### Table of band gap and effective electron mass for crystals that contain cadmium

The table below lists band gap and effective electron mass for 7 crystals that contain cadmium, calculated with GLLB-SC in GPAW. Structural relaxation was done separately, with PBEsol, before these runs.

| crystal | band gap (eV) | electron mass (mₑ) |
|---|---|---|
| Mg3CdH2F6 (C2/m) | 8.2 | 1.7 |
| BaCdF4 (R-3m) | 7.6 | 0.7 |
| Zn3CdF8 (C2/m) | 6.3 | 0.5 |
| SrCdSbF (P4/nmm) | 1.1 | 0.2 |
| CdZnS2 (P-4m2) | 2.8 | 0.2 |
| ZnBeCd4Te4Se2 (P3m1) | 1.0 | 0.1 |
| ZnCdTeSe (R3m) | 1.5 | 0.1 |

Band gap and effective electron mass tend to rise together: where band gap is larger, effective electron mass is usually larger. The tendency does not hold for ZnCdTeSe and SrCdSbF. With band gap values of 1.5 eV and 1.1 eV, the effective electron mass of ZnCdTeSe is smaller: 0.1 mₑ against 0.2 mₑ. Band gap is largest for Mg3CdH2F6 (8.2 eV) and smallest for ZnBeCd4Te4Se2 (1.0 eV). The 4 crystals that contain fluorine have a mean band gap of 5.8 eV. The others average 1.8 eV.